This entry records the Debye temperature and bulk modulus of 12 crystals of space group P3m1. The values came from PBEsol calculations run in Quantum ESPRESSO 7.5.

| crystal | elastic Debye temperature (K) | bulk modulus (GPa) |
|---|---|---|
| InBPN | 531.9 | 136.7 |
| ZnCdSeS | 238.9 | 62.9 |
| MgCdSe2 | 200.1 | 49.3 |
| TaNbC | 458.1 | 254.6 |
| AlGaBP3 | 553.6 | 99.0 |
| MgZnSe2 | 244.5 | 55.3 |
| MgHgSe2 | 170.5 | 48.9 |
| Cd2HgS3 | 196.1 | 61.0 |
| Be2HgS3 | 354.6 | 78.1 |
| Si3Sn | 392.7 | 73.4 |
| Al2GaP2N | 510.1 | 103.5 |
| AlGeP | 443.8 | 79.7 |

Of the crystals in the table, TaNbC had the highest bulk modulus (254.6 GPa) and MgHgSe2 the lowest bulk modulus (48.9 GPa). The table showed a tendency for the Debye temperature to be higher in crystals whose bulk modulus was higher. TaNbC and AlGaBP3 were one exception. Although TaNbC had the higher bulk modulus (254.6 GPa, against 99.0 GPa for AlGaBP3), its Debye temperature of 458.1 K was lower than the 553.6 K of AlGaBP3. Averaged over the 4 crystals that contain selenium, the bulk modulus was 54.1 GPa, against 110.8 GPa for the rest.